The following maximum atomic spin moment, volume per atom and formation energy of 13 crystals of space group Cmmm were calculated with VASP at the PBE+U level.

```
crystal      max. spin moment of an atom (μB)  volume per atom (Å³)  formation energy (eV/atom)
GdAlB4                                   6.87                  10.4                       −0.45
BaLuMn2O6                                3.64                  11.8                       −2.69
LiFe5F12                                 4.15                  12.2                       −2.67
Sr4ZrCr3O12                              2.10                  12.4                       −2.84
Ba4TiCr3O12                              2.43                  12.7                       −2.77
NaLa4CoO8                                1.83                  13.9                       −3.12
Sr4MnRuO8                                3.81                  14.2                       −2.64
NaLa4MnO8                                3.72                  14.3                       −3.23
La4MnAgO8                                3.86                  15.1                       −2.96
Gd5Re2B2C5                               6.89                  15.3                       −0.20
CsMn2F7                                  3.84                  16.2                       −2.83
GdAl3Pd                                  6.95                  20.4                       −0.51
Eu3In7Ni2                                6.75                  25.9                       −0.34
```

The formation energy of Gd5Re2B2C5, −0.20 eV/atom, is the highest formation energy listed, while that of NaLa4MnO8, −3.23 eV/atom, is the lowest formation energy. The formation energy tends to follow the maximum atomic spin moment: a larger maximum atomic spin moment usually comes with a higher formation energy. Compare La4MnAgO8 with BaLuMn2O6: the maximum atomic spin moment is 3.86 μB against 3.64 μB, while the formation energy is −2.96 eV/atom against −2.69 eV/atom, so the formation energy of La4MnAgO8 is lower despite its larger maximum atomic spin moment. The comparison of NaLa4MnO8 with Sr4ZrCr3O12 gives one more exception. Although NaLa4MnO8 has the larger maximum atomic spin moment of the two, 3.72 μB against 2.10 μB, its formation energy of −3.23 eV/atom is lower than the −2.84 eV/atom found for Sr4ZrCr3O12. For the 3 crystals that contain gadolinium, the mean formation energy comes to −0.39 eV/atom, while the other crystals give −2.61 eV/atom.